## Computed band gap and mean nearest-neighbour distance across crystals of the CdI2 type

This page gives calculated band gap and mean nearest-neighbour distance for 8 crystals of the CdI2 type. The calculations were done in VASP at the r2SCAN+D4 level. The mean atomic mass in the table comes straight from the formula, not from the calculations.

| crystal | band gap (eV) | mean atomic mass (u) | mean nearest-neighbour distance (Å) |
|---|---|---|---|
| MgF2 | 7.88 | 20.77 | 1.9917 |
| BeCl2 | 6.49 | 26.64 | 2.2540 |
| SiS2 | 1.74 | 30.74 | 2.3009 |
| SiSe2 | 0.74 | 62.01 | 2.4615 |
| MgCl2 | 6.46 | 31.74 | 2.4945 |
| MgBr2 | 5.23 | 61.37 | 2.6684 |
| SiTe2 | 0.00 | 94.43 | 2.7134 |
| MgI2 | 4.14 | 92.70 | 2.9221 |

On the whole, the band gap and the mean atomic mass move in opposite directions: a larger band gap tends to come with a lower mean atomic mass. The trend breaks for MgBr2 and SiS2. MgBr2 has a band gap of 5.23 eV and SiS2 one of 1.74 eV, yet the mean atomic mass is 61.37 u for MgBr2 and 30.74 u for SiS2, so higher for MgBr2. In terms of band gap, SiTe2 sits at the low end with 0.00 eV and MgF2 at the high end with 7.88 eV.